Calculations with PET-OMat-S in UPET were carried out for 16 crystals of space group P4/nmm. The table gives the resulting formation energy and mean nearest-neighbour distance.

| crystal | formation energy (eV/atom) | mean nearest-neighbour distance (Å) |
|---|---|---|
| LiTiPbH6 | 0.11 | 1.90 |
| CaHfN2 | −1.49 | 2.12 |
| BaHfN2 | −1.40 | 2.25 |
| CaNiGeH | −0.52 | 2.33 |
| LiBeP | −0.60 | 2.34 |
| NbNiGe2 | −0.36 | 2.54 |
| LaFeSi | −0.58 | 2.55 |
| TiVGe | −0.57 | 2.59 |
| TiCu | −0.15 | 2.60 |
| YMnSi | −0.61 | 2.60 |
| LaIr2Si2 | −1.03 | 2.61 |
| LaHS | −1.59 | 2.64 |
| SrCu2Sb2 | −0.43 | 2.80 |
| Li2Sb | −0.49 | 2.81 |
| LiMnSb2 | −0.06 | 2.83 |
| TiHg | 0.00 | 2.87 |

The highest formation energy in the table belongs to LiTiPbH6, at 0.11 eV/atom. The lowest belongs to LaHS, at −1.59 eV/atom. The mean nearest-neighbour distance and the formation energy do not appear to be related in any clear way here. Taking the 4 crystals that contain titanium as a group gives a mean formation energy of −0.15 eV/atom, compared with −0.76 eV/atom for the rest of the table.